### Maximum gap near the Fermi level, maximum shift of a host atom, outward shift of the neighbours and defect formation energy of point defects in crystals that contain silicon

Below are the maximum gap near the Fermi level, maximum shift of a host atom, outward shift of the neighbours and defect formation energy of 9 point defects in crystals that contain silicon. All values were calculated with PBE using the unnamed plane-wave code.

| crystal | crystal structure | defect | max. gap near the Fermi level (eV) | max. shift of a host atom (Å) | mean outward shift of neighbours (Å) | defect formation energy (eV) |
|---|---|---|---|---|---|---|
| Mg2SiGeO6 | R3 | Ge-on-Si antisite, cell of 40 atoms | 4.342 | 0.105 | 0.1 | 3.0 |
| SiO2 | C2 | O vacancy (site 8 of 8), cell of 23 atoms | 4.629 | 0.270 | −0.2 | 5.5 |
| SiGeO4 | Cmmm | O vacancy (next to 2 Ge and 1 Si), cell of 47 atoms | 2.745 | 0.236 | 0.0 | 4.2 |
| Si3N4 | I-43d | Si vacancy, cell of 27 atoms | 3.341 | 0.163 | 0.1 | 10.1 |
| HfSiO4 | I4_1/amd | O vacancy, cell of 35 atoms | 3.104 | 0.229 | −0.2 | 5.6 |
| SiGe | wurtzite | Ge-on-Si antisite, cell of 36 atoms | 0.344 | 0.049 | 0.0 | 0.1 |
| LiCrSi2O6 | C2/c | Si-on-Cr antisite, cell of 40 atoms | 1.454 | 0.256 | −0.2 | 0.4 |
| ZnHgSiSe4 | I-4 | Si vacancy, cell of 34 atoms | 1.146 | 0.890 | −0.5 | 2.6 |
| Si3Ge2SnN8 | Pm | Ge vacancy (site 1 of 2), cell of 27 atoms | 1.401 | 0.205 | −0.1 | 8.2 |

Where the maximum shift of a host atom is larger, the outward shift of the neighbours is usually smaller. The trend does not hold for the Si vacancy in Si3N4 compared with the Ge-on-Si antisite in SiGe. With 0.163 Å against 0.049 Å, the Si vacancy in Si3N4 has the larger maximum shift of a host atom, but its outward shift of the neighbours of 0.1 Å is larger than that of the Ge-on-Si antisite in SiGe, which is 0.0 Å. The maximum shift of a host atom is largest for the Si vacancy in ZnHgSiSe4 and smallest for the Ge-on-Si antisite in SiGe, with values of 0.890 Å and 0.049 Å. For the 4 crystals that contain germanium, the maximum shift of a host atom comes to 0.149 Å on average, against 0.362 Å for the remaining ones.

Defects are taken as neutral throughout, and atoms are exchanged with the pure elements when computing their energies.